Elastic constant C13, Young's modulus and elastic constant C33 of crystals of three elements from calculation

Calculations with PET-OMat-S in UPET supply the elastic constant C13, Young's modulus and elastic constant C33 of the 13 crystals of three elements gathered in the following table. The mean atomic mass in the table is not a result of the calculations but follows from the formula.

| crystal | C13 (GPa) | mean atomic mass (u) | Young's modulus (GPa) | C33 (GPa) |
|---|---|---|---|---|
| GaAlN2 (P4/mmm) | 149.3 | 31 | 386 | 336.9 |
| TiVN2 (P4/mmm) | 143.7 | 32 | 395 | 545.9 |
| ZrTi2N3 (I4/mmm) | 131.2 | 38 | 354 | 469.3 |
| VMnC (I-4m2) | 42.3 | 39 | 198 | 155.9 |
| TiTaO4 (P-42_1m) | 141.8 | 49 | 236 | 356.6 |
| ZrHfO4 (I-4m2) | 132.3 | 56 | 140 | 225.8 |
| FeCoNi2 (P-3m1) | 86.5 | 58 | 215 | 356.3 |
| Al3CoRh4 (P3m1) | 113.7 | 69 | 227 | 363.7 |
| HfTiC (R3m) | 60.6 | 79 | 165 | 216.3 |
| Ta4VN5 (P-6m2) | 157.1 | 84 | 524 | 754.7 |
| Fe2NiPt (P4/mmm) | 136.8 | 91 | 230 | 310.2 |
| FeNiPt2 (P3m1) | 138.2 | 126 | 185 | 311.1 |
| W6Si2Ge (P-62m) | 221.7 | 137 | 158 | 298.0 |

At the top of the range in Young's modulus stands Ta4VN5 with 524 GPa, while ZrHfO4, with 140 GPa, sits at the bottom. As a rule, the Young's modulus tends to be higher where the elastic constant C33 is higher. One exception is Al3CoRh4: its elastic constant C33 is higher than that of GaAlN2 (363.7 GPa against 336.9 GPa), yet its Young's modulus, 227 GPa, is lower than that of GaAlN2, 386 GPa. Splitting the table, the 4 crystals that contain nitrogen average 415 GPa in Young's modulus, and the rest 195 GPa.